For 14 crystals that contain selenium, we calculated the density, mean nearest-neighbour distance and formation energy. The calculations used PBEsol and were carried out in Quantum ESPRESSO 7.5.

```
crystal,density (g/cm³),mean nearest-neighbour distance (Å),formation energy (eV/atom)
Ag2PSe (R-3m),7.399,2.602,0.175
Sn5Te4Se (I4/mmm),6.543,3.064,-0.312
NbVSe5 (P2/m),5.093,2.378,-0.316
MgHg4Te3Se2 (I-4m2),7.166,2.722,-0.337
Sn3PbSe4 (Pm-3m),6.829,2.990,-0.459
CsHfCu3Se4 (P-43m),5.380,2.576,-0.486
MgHfCu2Se4 (P-3m1),5.829,2.330,-0.534
Al2CuAgSe4 (I-4),4.966,2.428,-0.575
ZnBeSe2 (I-42d),4.974,2.281,-0.725
MgZn3Se4 (I-42m),4.796,2.455,-0.791
MgVSe2 (C2/m),5.162,2.631,-0.806
Li2MgGeSe4 (I-42m),3.742,2.431,-0.874
CaCuSe2 (P4/mmm),4.903,2.567,-0.891
Mg4TeSe2S (Cm),3.218,2.537,-1.149
```

At the top of the formation energy scale sits Ag2PSe, with 0.175 eV/atom. At the bottom sits Mg4TeSe2S, with -1.149 eV/atom. The density and the formation energy mostly move together. A higher density usually comes with a higher formation energy. Compare MgHfCu2Se4 with NbVSe5. The density is 5.829 g/cm³ for MgHfCu2Se4 and 5.093 g/cm³ for NbVSe5. The formation energy is -0.534 eV/atom for MgHfCu2Se4 and -0.316 eV/atom for NbVSe5. So MgHfCu2Se4 has the higher density but the lower formation energy. The tendency also breaks down for MgVSe2 and Al2CuAgSe4. With 5.162 g/cm³, MgVSe2 has a higher density than Al2CuAgSe4, which has 4.966 g/cm³. Even so, the formation energy of MgVSe2 is lower, at -0.806 eV/atom versus -0.575 eV/atom. Split the table in two. The 6 crystals that contain magnesium average -0.749 eV/atom in formation energy, and the remaining ones average -0.449 eV/atom.